Cadmium-doped crystals that contain oxygen: maximum atomic spin moment and gap between filled and empty levels

The table below lists maximum atomic spin moment and gap between filled and empty levels for 7 cadmium-doped crystals that contain oxygen, calculated with HSE06 in VASP 6.6.1. All calculations use structures relaxed previously with PBEsol.

| crystal | crystal structure | defect | max. spin moment of an atom (μB) | gap between filled and empty levels (eV) |
|---|---|---|---|---|
| AlCuO2 | R-3m | Cd-doped, cell of 28 atoms | 0.2 | 0.0 |
| AlGaCu2O4 | P-3m1 | Cd-doped, cell of 32 atoms | 0.1 | 0.0 |
| AlGaIn2O6 | P-6m2 | Cd-doped, cell of 40 atoms | 0.2 | 0.4 |
| Mn3O4 | I4_1/amd | Cd-doped, cell of 28 atoms | 4.4 | 1.9 |
| NaScO2 | R-3m | Cd-doped, +4.5% biaxial strain in the (0001) plane, cell of 28 atoms | 0.3 | 0.5 |
| LaAlO3 | R-3c | Cd-doped, cell of 40 atoms | 0.1 | 0.0 |
| LaYO3 | P3m1 | Cd-doped, cell of 30 atoms | 0.1 | 0.1 |

Splitting the table, the 4 crystals that contain aluminium average 0.1 eV in gap between filled and empty levels, against 0.8 eV for all others. Crystals with a larger maximum atomic spin moment tend to have a larger gap between filled and empty levels as well, though not without exceptions. Compare Cd-doped AlCuO2 with Cd-doped LaYO3: maximum atomic spin moment 0.2 μB against 0.1 μB, so Cd-doped AlCuO2 has the larger maximum atomic spin moment. Its gap between filled and empty levels, 0.0 eV, is still smaller than the 0.1 eV of Cd-doped LaYO3.